### Volume per atom and density of states near the Fermi level for crystals that contain scandium

This table collects 10 crystals that contain scandium together with their volume per atom and density of states near the Fermi level. The values come from calculations with PBE, run in VASP. The mean atomic mass is worked out from the formula, not from the calculations.

| crystal | structure | mean atomic mass (u) | volume per atom (Å³) | DOS within 0.2 eV of the Fermi level (states/eV per atom) |
|---|---|---|---|---|
| ScNbH2 | Pmmm | 34.97 | 11.650 | 0.5 |
| ScAuC2 | P4/nmm | 66.49 | 13.430 | 0.3 |
| ScRh3B | Pm-3m | 72.90 | 13.978 | 0.7 |
| Sc2AlGaP4 | P4/mmm | 38.81 | 18.218 | 0.3 |
| Y3ScCu4 | Im-3m | 70.73 | 20.192 | 0.7 |
| Sc3BBi | Pm-3m | 70.93 | 20.622 | 0.6 |
| ScAs | rock salt | 59.94 | 20.667 | 0.1 |
| Mg2ScTaS6 | Fm-3m | 46.69 | 22.934 | 0.4 |
| ScAuPb2 | Heusler | 164.08 | 24.685 | 0.9 |
| YSc | R-3m | 66.93 | 28.341 | 1.7 |

The highest density of states near the Fermi level belongs to YSc (1.7 states/eV per atom), and the lowest to ScAs (0.1 states/eV per atom). Crystals with a higher density of states near the Fermi level mostly have a higher mean atomic mass as well. Here is one case that does not fit: the density of states near the Fermi level is 0.5 states/eV per atom for ScNbH2 and 0.1 states/eV per atom for ScAs, while the mean atomic mass is 34.97 u for ScNbH2 and 59.94 u for ScAs, so ScNbH2 has the lower mean atomic mass of the two. Likewise, YSc has a higher density of states near the Fermi level than ScRh3B (1.7 states/eV per atom and 0.7 states/eV per atom), and still its mean atomic mass (66.93 u) is lower than that of ScRh3B (72.90 u). Keep in mind that PBE usually gives volumes slightly larger than measured, and so densities slightly too low.